### Values of Young's modulus and maximum zone-centre phonon frequency without LO shift in crystals of three elements

The table covers 12 crystals of three elements. Their Young's modulus and maximum zone-centre phonon frequency without LO shift were obtained from calculations with PET-MAD-S 1.6+D3(BJ) in UPET 0.3.1.

| crystal | Young's modulus (GPa) | max. phonon at Γ, no LO shift (cm⁻¹) |
|---|---|---|
| Ag4I3Cl (P3m1) | 16 | 195.52 |
| In2TeSe (R3m) | 37 | 217.56 |
| LiBiCl4 (C2/m) | 26 | 268.64 |
| Hf2Se3S (P3m1) | 54 | 301.45 |
| Al5Sb4As (I-4) | 77 | 333.46 |
| Zn2PBr (R3m) | 54 | 372.75 |
| Ga5Sb2P3 (R3m) | 100 | 382.53 |
| Ru4Si3Ge (R3) | 192 | 408.41 |
| Zn3BeS4 (P3m1) | 100 | 608.92 |
| Ru4Ge3C (R3) | 214 | 633.25 |
| SiSnC2 (R3m) | 294 | 826.84 |
| Al4GaN5 (R3m) | 316 | 856.98 |

The Young's modulus follows the maximum zone-centre phonon frequency without LO shift in most cases: a higher maximum zone-centre phonon frequency without LO shift, a higher Young's modulus. LiBiCl4 has a higher maximum zone-centre phonon frequency without LO shift than In2TeSe, 268.64 cm⁻¹ against 217.56 cm⁻¹, but a lower Young's modulus, 26 GPa against 37 GPa. This runs against the trend. In the table, Ag4I3Cl has the lowest maximum zone-centre phonon frequency without LO shift, 195.52 cm⁻¹, and Al4GaN5 the highest, 856.98 cm⁻¹.